The elastic constant C11, volume per atom and elastic constant C12 of crystals that contain tantalum

In this section we look at 14 crystals that contain tantalum, whose elastic constant C11, volume per atom and elastic constant C12 were calculated with PET-MAD-S 1.6 in UPET and are given in the table below.

| crystal | structure | C11 (GPa) | volume per atom (Å³) | C12 (GPa) |
|---|---|---|---|---|
| TaV2N3 | R32 | 610 | 9.383 | 154.90 |
| TaMo2N3 | R32 | 395 | 10.340 | 161.58 |
| Ta3V7C6 | P-62m | 463 | 10.420 | 170.02 |
| TiTaNb2N4 | R3m | 360 | 10.516 | 159.64 |
| Ta3NbC4 | Pm-3m | 601 | 11.140 | 77.15 |
| ZrTaNb2N4 | R3m | 358 | 11.162 | 160.28 |
| Ta4NbC5 | P-6m2 | 405 | 11.598 | 91.44 |
| Hf3TaNb2C6 | P-3m1 | 476 | 11.739 | 120.10 |
| Zr2Ta3C5 | I4/mmm | 434 | 11.872 | 199.92 |
| SrTa3C6 | R3m | 293 | 12.420 | 149.85 |
| TaVRu2 | P4/mmm | 352 | 14.634 | 110.76 |
| Ti2Ta | P3m1 | 194 | 17.391 | 80.11 |
| TaP | P-62m | 180 | 17.979 | 126.54 |
| TaSi4Ge4C | R3m | 119 | 19.290 | 44.34 |

In most cases, a crystal with a larger volume per atom has a lower elastic constant C11, though this should be read as a tendency rather than a strict rule. The tendency does not hold for Hf3TaNb2C6 and TaMo2N3. With a larger volume per atom (11.739 Å³ against 10.340 Å³), Hf3TaNb2C6 still has a higher elastic constant C11 (476 GPa against 395 GPa).

A further exception appears when we compare Zr2Ta3C5 with TiTaNb2N4. Although Zr2Ta3C5 has a larger volume per atom than TiTaNb2N4, 11.872 Å³ as opposed to 10.516 Å³, its elastic constant C11 is higher, at 434 GPa compared with 360 GPa. If we separate out the 4 crystals that contain nitrogen, their mean volume per atom comes to 10.350 Å³, compared with 13.848 Å³ for the others. With 11.140 Å³ and 11.162 Å³, Ta3NbC4 and ZrTaNb2N4 hardly differ in volume per atom, and yet the elastic constant C11 of Ta3NbC4, 601 GPa, is clearly distinct from that of ZrTaNb2N4, 358 GPa. Of the crystals in the table, TaSi4Ge4C has the largest volume per atom, 19.290 Å³, and TaV2N3 the smallest, 9.383 Å³.